# Calculated formation energy, density and volume per atom of crystals of space group I4/mmm

The table lists the formation energy, density and volume per atom of 9 crystals of space group I4/mmm. All values were calculated with LDA in VASP 6.6.1.

```
crystal     formation energy (eV/atom)  density (g/cm³)  volume per atom (Å³)
KNa2BN2                         -0.704              2.4                 14.34
Sn5Te2S3                        -0.370              6.0                 26.07
SrAg2Si2                        -0.383              6.3                 19.02
Ti2MoCN2                        -1.404              6.8                  9.45
LaPd2Ge2                        -0.890              8.9                 18.63
Zr2HfC3                         -0.963              8.9                 12.36
Hg2SnTeSe2                      -0.161              9.0                 24.83
In4Ag3                           0.003              9.3                 19.88
Bi2TeO2                         -1.138              9.9                 19.45
```

The volume per atom and the formation energy tend to rise together. Some crystals do not follow this. Bi2TeO2 and KNa2BN2 do not fit the tendency. The volume per atom is 19.45 Å³ for Bi2TeO2 and 14.34 Å³ for KNa2BN2. The formation energy is -1.138 eV/atom for Bi2TeO2 and -0.704 eV/atom for KNa2BN2, so the formation energy of Bi2TeO2 is lower. Likewise, Sn5Te2S3 has a larger volume per atom than In4Ag3, at 26.07 Å³ compared with 19.88 Å³. Its formation energy of -0.370 eV/atom is nevertheless lower than the 0.003 eV/atom of In4Ag3. The formation energy is highest for In4Ag3, with 0.003 eV/atom. It is lowest for Ti2MoCN2, with -1.404 eV/atom.